## Table of crystals of space group Fd-3m with their computed mean nearest-neighbour distance, formation energy and density

For 16 crystals of space group Fd-3m we calculated the mean nearest-neighbour distance, formation energy and density with r2SCAN in the unnamed plane-wave code, and the table collects the results. The mean atomic mass is not a calculated result. It follows directly from the formula.

| crystal | mean nearest-neighbour distance (Å) | formation energy (eV/atom) | mean atomic mass (u) | density (g/cm³) |
|---|---|---|---|---|
| La2Zr2O7 | 2.1698 | −3.8049 | 52.02 | 6.0 |
| WMo | 2.7369 | −0.0041 | 139.90 | 14.7 |
| In3O4 | 2.1988 | −1.6465 | 58.35 | 6.8 |
| CsS2O6 | 1.8725 | −0.6685 | 32.56 | 4.9 |
| Sn2Bi2O7 | 2.1296 | −1.6113 | 69.76 | 8.5 |
| NiPd | 2.6418 | 0.0633 | 82.56 | 10.5 |
| AgNbO3 | 2.1073 | −2.0082 | 49.75 | 5.8 |
| ScInN2 | 2.2729 | −1.0290 | 46.95 | 6.5 |
| Sr2NF | 2.6170 | −2.0746 | 52.06 | 4.6 |
| AgSbO3 | 2.0906 | −1.1501 | 55.53 | 6.8 |
| VAgO3 | 1.9900 | −1.6919 | 41.36 | 5.7 |
| Si2C | 2.0387 | 0.8099 | 22.73 | 3.4 |
| In2Si2O7 | 1.8637 | −2.4010 | 36.16 | 6.3 |
| KTe2O6 | 2.1042 | −1.2354 | 43.37 | 4.6 |
| LiZn | 2.6405 | −0.2074 | 36.16 | 4.2 |
| V2C | 2.0057 | −0.4736 | 37.96 | 5.8 |

The density spans from 3.4 g/cm³ for Si2C up to 14.7 g/cm³ for WMo. The density and the mean atomic mass mostly go up together here. Where the density is higher, the mean atomic mass is usually higher too. One pair that breaks the pattern is In2Si2O7 and Sr2NF. The density of In2Si2O7 is 6.3 g/cm³ and that of Sr2NF is 4.6 g/cm³, yet the mean atomic mass of In2Si2O7, 36.16 u, is lower than the 52.06 u of Sr2NF. You might expect Sr2NF to be denser than In2Si2O7, given its heavier atoms. But they take up more room, 18.843 Å³ per atom compared with 9.531 Å³, and since density is mean atomic mass over volume per atom, this decides it.